### The ionisation energy, electron affinity and minimum direct gap of films with (11-20) faces

For 14 films with (11-20) faces, the following table gives the ionisation energy, electron affinity and minimum direct gap as calculated with PBEsol in SIESTA. Before these calculations, all structures were relaxed with r2SCAN.

| crystal | crystal structure | film | ionisation energy (eV) | electron affinity (eV) | minimum direct gap (eV) |
|---|---|---|---|---|---|
| LaLuO3(11-20) | P3m1 | 3.7 Å | 4.4 | 1.1 | 3.37 |
| ZnS(11-20) | wurtzite | 5.8 Å | 6.3 | 3.1 | 3.16 |
| CsLuS2(11-20) | R-3m | 8.1 Å | 4.0 | 1.6 | 2.41 |
| Ga2PN(11-20) | P3m1 | 3.5 Å | 5.3 | 3.1 | 2.25 |
| ScInN2(11-20) | P3m1 | 3.6 Å | 4.3 | 2.5 | 1.87 |
| MgPbSeS(11-20) | P-6m2 | 7.9 Å | 5.2 | 3.6 | 1.65 |
| CdHgTeS(11-20) | R3m | 6.7 Å | 5.3 | 3.9 | 1.41 |
| Si2Ge3Sn(11-20) | P3m1 | 8.1 Å, H-capped | 4.5 | 3.2 | 1.23 |
| Al2In2P3N(11-20) | P3m1 | 7.7 Å | 5.3 | 4.1 | 1.20 |
| NaSnP(11-20) | P6_3mc | 5.9 Å | 3.9 | 2.9 | 1.17 |
| Zr2HfS6(11-20) | P-3m1 | 7.0 Å | 5.8 | 4.8 | 1.13 |
| GaIn4As5(11-20) | R3m | 8.5 Å | 4.9 | 3.9 | 1.01 |
| Ge3Sn(11-20) | R3m | 8.3 Å, H-capped | 4.3 | 3.5 | 0.99 |
| Al2SbP(11-20) | P3m1 | 6.1 Å | 5.0 | 4.4 | 0.90 |

A larger electron affinity mostly goes with a smaller minimum direct gap in this table, although the trend is not strict. Not all crystals follow this pattern. The electron affinity is larger for MgPbSeS(11-20) (3.6 eV) than for NaSnP(11-20) (2.9 eV), whereas the minimum direct gap of MgPbSeS(11-20) (1.65 eV) is larger than that of NaSnP(11-20) (1.17 eV). No crystal here goes above the minimum direct gap of LaLuO3(11-20), which is 3.37 eV, or below that of Al2SbP(11-20), which is 0.90 eV. The mean minimum direct gap is 1.13 eV among the 3 crystals that contain tin, compared with 1.85 eV among the rest.